This table collects calculated minimum direct gap, elastic constant C12 and effective hole mass for 11 crystals of space group R-3m, obtained with r2SCAN in the unnamed plane-wave code. It is not clear from calculations of this kind whether all of these crystals can be made. Some are known only on paper.

```
crystal    minimum direct gap (eV)  C12 (GPa)  hole mass (mₑ)
ScAuO2                        2.28      75.73            0.41
Sc3AlN4                       1.92     125.98            0.42
Y2ScInN4                      1.86     106.73            0.44
Y2ScGaN4                      1.80     135.73            0.58
KInSe2                        1.85      32.81            0.58
ScAgO2                        3.26      69.25            0.72
Ca3MgC4N8                     4.32      39.67            0.92
CuBiO2                        1.54      72.01            1.26
SrNiCl6                       0.33       9.31            1.71
K4BrCl3                       5.23       9.85            2.29
K4CdP2                        1.26      10.71            2.38
```

The elastic constant C12 ranges from 9.31 GPa for SrNiCl6 to 135.73 GPa for Y2ScGaN4. Where the elastic constant C12 is higher, the effective hole mass is usually smaller. Compare Y2ScGaN4 and ScAuO2: the elastic constant C12 is 135.73 GPa for Y2ScGaN4 and 75.73 GPa for ScAuO2, yet the effective hole mass of Y2ScGaN4, 0.58 mₑ, is larger than that of ScAuO2, 0.41 mₑ. Another counterexample is found in CuBiO2 and KInSe2. With 72.01 GPa, CuBiO2 has a higher elastic constant C12 than KInSe2 with 32.81 GPa, while its effective hole mass (1.26 mₑ) is larger than that of KInSe2 (0.58 mₑ).